### Crystals that contain zinc, with calculated density of states near the Fermi level, density and mean nearest-neighbour distance

For 14 crystals that contain zinc, the density of states near the Fermi level, density and mean nearest-neighbour distance were calculated with LAK, using VASP. The results are given in the following table. The column for mean atomic mass is obtained from the formula of each crystal and not from the calculations.

```
crystal                    DOS within 0.2 eV of the Fermi level (states/eV per atom)  density (g/cm³)  mean nearest-neighbour distance (Å)  mean atomic mass (u)
ZnPt3 (Cu3Au type)                                                              0.90             17.5                               2.7946                   163
La2ZnAgSb4 (P-4m2)                                                              0.18              6.9                               3.0956                   117
ZnAuAs (half-Heusler)                                                           0.22              9.1                               2.7113                   112
ZnTlAsSe (R3m)                                                                  0.03              6.2                               2.5650                   106
ZnCd3 (Cu3Au type)                                                              0.35              7.5                               3.1524                   101
ZnCu (CsCl type)                                                                0.24              8.1                               2.5817                    64
TiZn3 (Cu3Au type)                                                              0.74              6.7                               2.7818                    61
TiZnNi2 (Heusler)                                                               0.73              7.4                               2.5600                    58
ZnAl (R-3m)                                                                     0.28              4.9                               2.7719                    46
CsZnH3 (cubic perovskite)                                                       0.06              4.6                               2.2575                    40
Zn3FeC4 (Immm)                                                                  0.32              6.1                               1.7761                    38
ZnAl3 (Cu3Au type)                                                              0.34              3.8                               2.8197                    37
LiZn (CsCl type)                                                                0.28              4.1                               2.6664                    36
LiMg2Zn (Heusler)                                                               0.24              2.8                               2.8664                    30
```

Within this set, the density gives no clear indication of the density of states near the Fermi level.